# On the elastic constant C44, shear modulus, mean nearest-neighbour distance and elastic constant C11 of crystals that contain chlorine

Calculations with UPET at the PET-OMat-S level furnish the elastic constant C44, shear modulus, mean nearest-neighbour distance and elastic constant C11 of the 17 crystals that contain chlorine collected in the following table.

```
crystal               structure  C44 (GPa)  shear modulus (GPa)  mean nearest-neighbour distance (Å)  C11 (GPa)
ScAlCl6                     R-3       32.5                   24                               2.3707         50
YTaP2Cl2                   R-3m       25.8                   16                               2.5935         93
GdTaP2Cl2                  R-3m       24.8                   14                               2.5967         89
CsCuCl3        cubic perovskite       22.8                   18                               2.6953         54
BaClF                    P4/nmm       17.3                   18                               2.8772         68
Li4PCl                     R-3m        9.6                   16                               2.4517         66
Mg3H2Cl4                 I4/mmm        8.3                   14                               2.1469         50
K6MnCl8                   Fm-3m        7.0                    9                               2.8858         33
LiAg3Cl4                  P-43m        6.9                    5                               2.4846         31
Cs2GePbCl6               P4/mmm        6.8                   11                               2.9405         50
Cs2CdPbBr2Cl4            P4/mmm        5.7                   10                               2.9707         42
Cd2PCl                     P3m1        5.6                   10                               2.5705         64
Cs2SnPbCl6               P4/mmm        5.4                    9                               3.0611         48
Cs2Rb2PCl                  R-3m        5.2                    5                               3.4758         18
Cs2NiBrCl5                 I4mm        3.6                    4                               2.5952         19
Cs2SnPCl                  P-6m2        3.4                    4                               3.1538         28
CsNiCl3                P6_3/mmc        2.7                    6                               2.6645         27
```

Of the crystals in the table, ScAlCl6 has the highest elastic constant C44, at 32.5 GPa, and CsNiCl3 the lowest, at 2.7 GPa. The shear modulus and the elastic constant C44 broadly rise together: where the one is higher, the other is usually higher as well. The tendency does not hold for Cd2PCl and LiAg3Cl4. Although the shear modulus of Cd2PCl is higher (10 GPa as against 5 GPa), its elastic constant C44 of 5.6 GPa is lower than the 6.9 GPa of LiAg3Cl4. A mean elastic constant C44 of 7.0 GPa is found for the 8 crystals that contain caesium, and one of 15.3 GPa for the remaining crystals.